A table of density of states near the Fermi level, maximum atomic spin moment and degree of spin polarisation near the Fermi level for crystals of three elements

Here we look at 12 crystals of three elements. For each one, the table gives the density of states near the Fermi level, maximum atomic spin moment and degree of spin polarisation near the Fermi level as calculated with PBE+D2 using Quantum ESPRESSO. Before these calculations, the crystal structures had been relaxed with PBEsol.

<table>
<tr><th>crystal</th><th>DOS within 0.2 eV of the Fermi level (states/eV per atom)</th><th>max. spin moment of an atom (μB)</th><th>degree of spin polarisation (%)</th></tr>
<tr><td>Sr2RhO4 (I4/mmm)</td><td>0.5</td><td>0.4</td><td>26.2</td></tr>
<tr><td>MnPd2Sb (Heusler)</td><td>0.4</td><td>4.0</td><td>14.7</td></tr>
<tr><td>MnPd2As (Heusler)</td><td>0.4</td><td>3.9</td><td>10.1</td></tr>
<tr><td>AlFe3C (Pm-3m)</td><td>0.9</td><td>1.0</td><td>61.7</td></tr>
<tr><td>CoNi2Ru (R-3m)</td><td>1.3</td><td>1.8</td><td>33.1</td></tr>
<tr><td>Ni2CuRu (R3m)</td><td>1.3</td><td>0.4</td><td>16.2</td></tr>
<tr><td>MnCuPd2 (Heusler)</td><td>0.3</td><td>3.8</td><td>6.5</td></tr>
<tr><td>CaMn2Se3 (P-3m1)</td><td>0.2</td><td>4.3</td><td>23.0</td></tr>
<tr><td>Co8GeN (P-42m)</td><td>1.0</td><td>1.3</td><td>35.8</td></tr>
<tr><td>MgMnGe (P4/nmm)</td><td>0.5</td><td>2.0</td><td>21.1</td></tr>
<tr><td>CaMn2Te3 (P-3m1)</td><td>0.3</td><td>4.3</td><td>17.1</td></tr>
<tr><td>LiMnPd2 (Heusler)</td><td>0.3</td><td>3.8</td><td>6.5</td></tr>
</table>

Next, compare maximum atomic spin moment and density of states near the Fermi level. In this table, a larger maximum atomic spin moment usually goes along with a lower density of states near the Fermi level. Exceptions do occur, such as CoNi2Ru compared with Sr2RhO4. With 1.8 μB against 0.4 μB, CoNi2Ru has the larger maximum atomic spin moment, but its density of states near the Fermi level (1.3 states/eV per atom) is higher than that of Sr2RhO4 (0.5 states/eV per atom). For a further exception, take MnPd2Sb and MnCuPd2. You would expect MnPd2Sb, with the larger maximum atomic spin moment of 4.0 μB against 3.8 μB, to follow the trend. Its density of states near the Fermi level, however, is higher: 0.4 states/eV per atom for MnPd2Sb compared with 0.3 states/eV per atom for MnCuPd2. The 7 crystals that contain manganese have a mean maximum atomic spin moment of 3.7 μB. For the others, the mean is 1.0 μB.